# Comparing distance to the site's neighbours and change in volume per atom among titanium-doped crystals

The table below lists the calculated distance to the site's neighbours and change in volume per atom of 15 titanium-doped crystals, obtained with PBEsol in VASP.

```json
[
  {"crystal": "HfO2", "crystal structure": "P2_1/c", "defect": "Ti-doped, cell of 24 atoms", "mean distance to neighbours (Å)": 2.0795, "change in volume (%)": -1.62},
  {"crystal": "GaIn5N6", "crystal structure": "P3m1", "defect": "Ti-doped, cell of 36 atoms", "mean distance to neighbours (Å)": 1.9399, "change in volume (%)": -0.96},
  {"crystal": "ZrO2", "crystal structure": "I4_1/amd", "defect": "Ti-doped, cell of 30 atoms", "mean distance to neighbours (Å)": 1.9823, "change in volume (%)": -2.08},
  {"crystal": "Sc4AlN5", "crystal structure": "I4/m", "defect": "Ti-doped, cell of 30 atoms", "mean distance to neighbours (Å)": 2.1315, "change in volume (%)": -1.59},
  {"crystal": "TaAl3", "crystal structure": "I4/mmm", "defect": "Ti-doped, cell of 36 atoms", "mean distance to neighbours (Å)": 2.7977, "change in volume (%)": -0.01},
  {"crystal": "Ta3WC2", "crystal structure": "P3m1", "defect": "Ti-doped, cell of 24 atoms", "mean distance to neighbours (Å)": 2.1287, "change in volume (%)": -0.55},
  {"crystal": "TaVO5", "crystal structure": "Pnma", "defect": "Ti-doped, cell of 28 atoms", "mean distance to neighbours (Å)": 1.7979, "change in volume (%)": 1.33},
  {"crystal": "VCoNiSi3", "crystal structure": "R3m", "defect": "Ti-doped, cell of 24 atoms", "mean distance to neighbours (Å)": 2.3595, "change in volume (%)": 0.99},
  {"crystal": "Sc3InN4", "crystal structure": "I4/mmm", "defect": "Ti-doped, cell of 32 atoms", "mean distance to neighbours (Å)": 2.1497, "change in volume (%)": -1.25},
  {"crystal": "TaV2", "crystal structure": "cubic Laves", "defect": "Ti-doped, cell of 24 atoms", "mean distance to neighbours (Å)": 2.9490, "change in volume (%)": -0.25},
  {"crystal": "AlGaO3", "crystal structure": "Cm", "defect": "Ti-doped, cell of 30 atoms", "mean distance to neighbours (Å)": 2.0544, "change in volume (%)": 2.13},
  {"crystal": "HfZn2", "crystal structure": "cubic Laves", "defect": "Ti-doped, cell of 24 atoms", "mean distance to neighbours (Å)": 3.0012, "change in volume (%)": -1.02},
  {"crystal": "NbP2", "crystal structure": "C2/m", "defect": "Ti-doped, cell of 36 atoms", "mean distance to neighbours (Å)": 2.5570, "change in volume (%)": -0.48},
  {"crystal": "HfW2", "crystal structure": "cubic Laves", "defect": "Ti-doped, cell of 24 atoms", "mean distance to neighbours (Å)": 3.1353, "change in volume (%)": -0.68},
  {"crystal": "ZrTa2C3", "crystal structure": "P-3m1", "defect": "Ti-doped, cell of 24 atoms", "mean distance to neighbours (Å)": 2.2149, "change in volume (%)": -0.61}
]
```

No obvious connection between the distance to the site's neighbours and the change in volume per atom emerges from these values.